The table below lists the defect formation energy and maximum shift of a host atom of 15 oxygen interstitials. All values were calculated with rVV10 in the unnamed plane-wave code.

```
crystal     crystal structure                                                                     defect  defect formation energy (eV)  max. shift of a host atom (Å)
WMoTe4                 P2_1/m                                           O interstitial, cell of 25 atoms                          -0.7                          1.343
Mo2SBr2                  Cmcm                                           O interstitial, cell of 31 atoms                           0.4                          1.115
GeSb2S4                   R3m                                           O interstitial, cell of 29 atoms                          -0.8                          1.078
InGe2SbTe5               P3m1                                           O interstitial, cell of 37 atoms                          -0.6                          1.052
AlB5N6                     Cm                                           O interstitial, cell of 37 atoms                           0.3                          0.842
ZrMoSe4                 P-6m2                                           O interstitial, cell of 25 atoms                          -2.6                          0.671
CdPbSeS                   R3m                                           O interstitial, cell of 29 atoms                          -0.7                          0.647
ScGe2SbTe5               P3m1                                           O interstitial, cell of 37 atoms                          -2.1                          0.602
TaWSe3S                  P3m1                                           O interstitial, cell of 25 atoms                          -1.4                          0.503
SnO                    Pmn2_1  O interstitial, +2.4% biaxial strain in the (010) plane, cell of 33 atoms                           1.7                          0.411
NbMoS4                  P-6m2   O interstitial, +3% biaxial strain in the (0001) plane, cell of 25 atoms                          -0.4                          0.318
C                        Fmmm                                           O interstitial, cell of 49 atoms                           1.6                          0.154
Ge3As2P                  C2/m                                           O interstitial, cell of 37 atoms                          -2.1                          0.147
TaMoTeSe3                P3m1                                           O interstitial, cell of 25 atoms                          -1.6                          0.124
W4Te7Se                    Cm                                           O interstitial, cell of 25 atoms                          -1.3                          0.094
```

In this table, the maximum shift of a host atom and the defect formation energy do not seem to be related in any clear way. It helps to compare groups. Among the 5 crystals that contain selenium, the defect formation energy averages -1.5 eV, whereas the remaining crystals average -0.3 eV. All defects in this section are neutral. Their energies refer to atoms being exchanged with the pure elements.